Using the unnamed code with r2SCAN, we obtained the substitution energy, density of states near the Fermi level and change in volume per atom of 7 point defects in crystals that contain boron, listed in the table below.

| crystal | crystal structure | defect | substitution energy (eV) | DOS within 0.4 eV of the Fermi level (states/eV per atom) | change in volume (%) |
|---|---|---|---|---|---|
| FeCo3B4 | Pm | Ga-doped, cell of 32 atoms | 2.284 | 0.386 | 1.7 |
| TiB2 | P6/mmm | Zr-doped, cell of 54 atoms | 0.710 | 0.130 | 1.3 |
| AlB2 | P6/mmm | Si-doped, cell of 24 atoms | 2.267 | 0.124 | 0.7 |
| RuB2 | Pmmn | C-doped, cell of 24 atoms | 1.972 | 0.253 | -0.2 |
| Mo3B2 | P4/mbm | Cr-doped, cell of 30 atoms | 0.019 | 0.504 | -1.2 |
| UReB4 | Cmmm | Hf-doped, cell of 24 atoms | -0.073 | 0.545 | -1.4 |
| ScB2 | P6/mmm | C-doped, cell of 24 atoms | 0.497 | 0.272 | -1.5 |

At the top of the change in volume per atom range stands Ga-doped FeCo3B4 with 1.7 %. At the bottom stands C-doped ScB2 with -1.5 %. The table shows a tendency for the substitution energy to rise along with the change in volume per atom. Zr-doped TiB2 and Si-doped AlB2 go against this tendency. Zr-doped TiB2 has the larger change in volume per atom (1.3 % against 0.7 %), yet its substitution energy, 0.710 eV, is lower than that of Si-doped AlB2, 2.267 eV. The defects are neutral, and their energies are for atoms exchanged with the pure elements.